The maximum zone-centre phonon frequency without LO shift and mean nearest-neighbour distance of crystals of two elements

Using VASP at the SOGGA level, the maximum zone-centre phonon frequency without LO shift and mean nearest-neighbour distance were worked out for 10 crystals of two elements, as the table shows.

| crystal | structure | max. phonon at Γ, no LO shift (cm⁻¹) | mean nearest-neighbour distance (Å) |
|---|---|---|---|
| GeO2 | rutile | 822 | 1.882 |
| YN | rock salt | 195 | 2.423 |
| Ta3W | Fm-3m | 187 | 2.805 |
| PdSn | NiAs type | 229 | 2.714 |
| ZnSe | zinc blende | 214 | 2.433 |
| NbN | WC type | 557 | 2.210 |
| Cd2Pt | antifluorite | 146 | 2.735 |
| CoNi3 | Cu3Au type | 297 | 2.442 |
| CoSn | NiAs type | 232 | 2.555 |
| V3W | Fm-3m | 293 | 2.602 |

The mean nearest-neighbour distance and the maximum zone-centre phonon frequency without LO shift tended to move in opposite directions in this table. The tendency did not hold for V3W and YN. Although V3W had the larger mean nearest-neighbour distance, 2.602 Å against 2.423 Å, its maximum zone-centre phonon frequency without LO shift was higher (293 cm⁻¹ against 195 cm⁻¹). The mean nearest-neighbour distance ranged from 1.882 Å for GeO2 to 2.805 Å for Ta3W.